This table covers 6 copper-doped crystals. For each crystal it gives density of states near the Fermi level and maximum atomic spin moment, as calculated with r2SCAN+rVV10 in the unnamed code. The structures used here come from an earlier relaxation with r2SCAN.

| crystal | crystal structure | defect | DOS within 0.4 eV of the Fermi level (states/eV per atom) | max. spin moment of an atom (μB) |
|---|---|---|---|---|
| Ni3Pt | Cu3Au type | Cu-doped, cell of 32 atoms | 1.103 | 0.946 |
| Ni8Ge | I4/mmm | Cu-doped, cell of 27 atoms | 1.027 | 0.597 |
| AlFe3 | Fm-3m | Cu-doped, cell of 32 atoms | 0.743 | 2.691 |
| MnNi3 | Cu3Au type | Cu-doped, cell of 32 atoms | 0.648 | 3.631 |
| FeNi | P4/mmm | Cu-doped, cell of 32 atoms | 0.621 | 3.033 |
| Mn3N2 | I4/mmm | Cu-doped, cell of 40 atoms | 0.297 | 3.545 |

The density of states near the Fermi level is highest for Cu-doped Ni3Pt (1.103 states/eV per atom). It is lowest for Cu-doped Mn3N2 (0.297 states/eV per atom). A larger maximum atomic spin moment mostly goes with a lower density of states near the Fermi level. This is a tendency, not a strict rule. The tendency fails for Cu-doped Ni3Pt and Cu-doped Ni8Ge. The maximum atomic spin moment is 0.946 μB for Cu-doped Ni3Pt and 0.597 μB for Cu-doped Ni8Ge. The density of states near the Fermi level is 1.103 states/eV per atom for Cu-doped Ni3Pt and 1.027 states/eV per atom for Cu-doped Ni8Ge, so that of Cu-doped Ni3Pt is higher.